Each row gives the defect formation energy, outward shift of the neighbours and maximum shift of a host atom of one of 10 yttrium vacancies, as calculated with PET-OMat-S in UPET.

<table>
<tr><th>crystal</th><th>crystal structure</th><th>defect</th><th>defect formation energy (eV)</th><th>mean outward shift of neighbours (Å)</th><th>max. shift of a host atom (Å)</th></tr>
<tr><td>YIn3N4</td><td>Pm-3m</td><td>Y vacancy, cell of 31 atoms</td><td>8.758</td><td>0.1</td><td>0.07</td></tr>
<tr><td>YSc2N3</td><td>C2/m</td><td>Y vacancy, cell of 23 atoms</td><td>8.745</td><td>0.1</td><td>0.13</td></tr>
<tr><td>Y6AlInN8</td><td>C2/m</td><td>Y vacancy (site 3 of 3), cell of 31 atoms</td><td>7.886</td><td>0.2</td><td>0.35</td></tr>
<tr><td>YAl2InN4</td><td>P-42m</td><td>Y vacancy, cell of 31 atoms</td><td>7.827</td><td>0.1</td><td>0.17</td></tr>
<tr><td>YNi2B2C</td><td>I4/mmm</td><td>Y vacancy, cell of 29 atoms</td><td>4.453</td><td>0.1</td><td>0.10</td></tr>
<tr><td>YGa2</td><td>P6/mmm</td><td>Y vacancy, cell of 23 atoms</td><td>3.140</td><td>0.0</td><td>0.33</td></tr>
<tr><td>YMg2</td><td>P6_3/mmc</td><td>Y vacancy, cell of 35 atoms</td><td>1.544</td><td>0.0</td><td>0.05</td></tr>
<tr><td>YPt3</td><td>Cu3Au type</td><td>Y vacancy, cell of 31 atoms</td><td>1.378</td><td>−0.1</td><td>0.09</td></tr>
<tr><td>YAl3</td><td>P6_3/mmc</td><td>Y vacancy, cell of 23 atoms</td><td>1.205</td><td>−0.1</td><td>0.24</td></tr>
<tr><td>YAl2</td><td>cubic Laves</td><td>Y vacancy, cell of 23 atoms</td><td>0.812</td><td>0.0</td><td>0.22</td></tr>
</table>

Crystals with a higher defect formation energy mostly have a larger outward shift of the neighbours as well. Compare the Y vacancy in YIn3N4 with the Y vacancy in Y6AlInN8: defect formation energy 8.758 eV against 7.886 eV, outward shift of the neighbours 0.1 Å against 0.2 Å. The defect formation energy of the Y vacancy in YIn3N4 is higher, yet its outward shift of the neighbours is smaller. Mean defect formation energy: 8.304 eV for the 4 crystals that contain nitrogen, 2.089 eV for the rest. Of all entries, the Y vacancy in YIn3N4 has the highest defect formation energy, at 8.758 eV, and the Y vacancy in YAl2 the lowest, at 0.812 eV.

Defect energies: neutral defects, with atoms exchanged with the pure elements.